A computational survey of density of states near the Fermi level and Fermi velocity in crystals of two elements

This table collects PBEsol results for the density of states near the Fermi level and Fermi velocity of 14 crystals of two elements. I performed the calculations with FLEUR. Before these calculations, I relaxed the crystal structures with a different method, PBE. I list the mean atomic mass for reference. It follows from the chemical formula rather than from the calculations.

```
crystal               DOS within 0.2 eV of the Fermi level (states/eV per atom)  mean atomic mass (u)  mean Fermi velocity (×10⁵ m/s)
FeB (Cmcm)                                                                  0.8                  33.3                           2.824
La3Ga (Cu3Au type)                                                          1.3                 121.6                           3.123
MgPb (P4/mmm)                                                               0.4                 115.8                          11.937
TaAl2 (fluorite)                                                            1.1                  78.3                           3.595
BP (rock salt)                                                              0.4                  20.9                          11.088
NaIn2 (P6/mmm)                                                              0.5                  84.2                           8.679
ZnPb3 (Fm-3m)                                                               0.5                 171.7                          10.080
AgMo (Cmmm)                                                                 0.7                 101.9                           5.445
CoIr (R-3m)                                                                 1.4                 125.6                           3.970
CuPt (I4_1/amd)                                                             0.8                 129.3                           2.785
Fe3Si (Fm-3m)                                                               0.8                  48.9                           2.440
CaAg (Cmcm)                                                                 0.6                  74.0                           5.598
Al2Pt (antifluorite)                                                        0.4                  83.0                           9.864
AlP (rock salt)                                                             0.3                  29.0                           6.576
```

A higher density of states near the Fermi level mostly goes along with a lower Fermi velocity in this set. An exception: CoIr has a higher density of states near the Fermi level than CuPt (1.4 states/eV per atom against 0.8 states/eV per atom), yet its Fermi velocity of 3.970 ×10⁵ m/s is higher than the 2.785 ×10⁵ m/s of CuPt. I find another exception in La3Ga and Fe3Si. With 1.3 states/eV per atom against 0.8 states/eV per atom, La3Ga has the higher density of states near the Fermi level, but its Fermi velocity is higher than that of Fe3Si, at 3.123 ×10⁵ m/s compared with 2.440 ×10⁵ m/s. The density of states near the Fermi level ranges from 0.3 states/eV per atom for AlP to 1.4 states/eV per atom for CoIr.